Films that contain gallium: calculated ionisation energy, electron affinity and band gap

The ionisation energy, electron affinity and band gap of 15 films that contain gallium are listed below. They were computed with the unnamed plane-wave code, using r2SCAN. The crystal structures had been relaxed with PBEsol before these calculations.

```
crystal            crystal structure                     film  ionisation energy (eV)  electron affinity (eV)  band gap (eV)
ZnGa2S4(101)                   I-42m                    9.3 Å                   6.558                    4.01            2.5
Ga4InAs5(11-20)                  R3m                    4.1 Å                   5.430                    3.60            1.8
Ga3SbAsP(11-20)                 P3m1                    4.1 Å                   5.400                    3.66            1.7
AlGaIn2As4(010)                   Cm                   10.4 Å                   5.245                    4.14            1.1
AlGa2BAs4(11-20)                P3m1                    9.6 Å                   5.223                    4.10            1.1
Ga5InP6(010)                      Cm                   11.7 Å                   5.579                    4.28            1.3
GaN(10-10)                  wurtzite                   13.8 Å                   5.895                    3.87            2.0
Ga2AsP(110)                    I-42d                    5.9 Å                   5.391                    4.90            0.5
GaIn2Sb3(11-20)                 P3m1                    6.8 Å                   4.770                    4.48            0.3
GdGa2InO6(100)                     –  13 Å, Gd at the surface                   6.243                    3.89            2.4
Sc2GaInN4(010)                P2_1/m                    7.9 Å                   4.103                    3.14            1.0
AlGa4P2N3(11-20)                 R3m                    3.4 Å                   5.953                    3.28            2.7
ScGaO3(11-20)                    R3c                    7.7 Å                   7.011                    3.55            3.5
GaIn3N4(11-20)                   R3m                    8.6 Å                   5.346                    4.66            0.7
AlGaAg2As2I2(100)                 C2                    9.2 Å                   5.036                    4.17            0.9
```

The electron affinity and the band gap tend to move in opposite directions. Where the electron affinity is larger, the band gap is mostly smaller. ZnGa2S4(101) and Sc2GaInN4(010) go against this tendency. The electron affinity of ZnGa2S4(101) is larger, 4.01 eV against 3.14 eV. Yet its band gap is larger, 2.5 eV against 1.0 eV.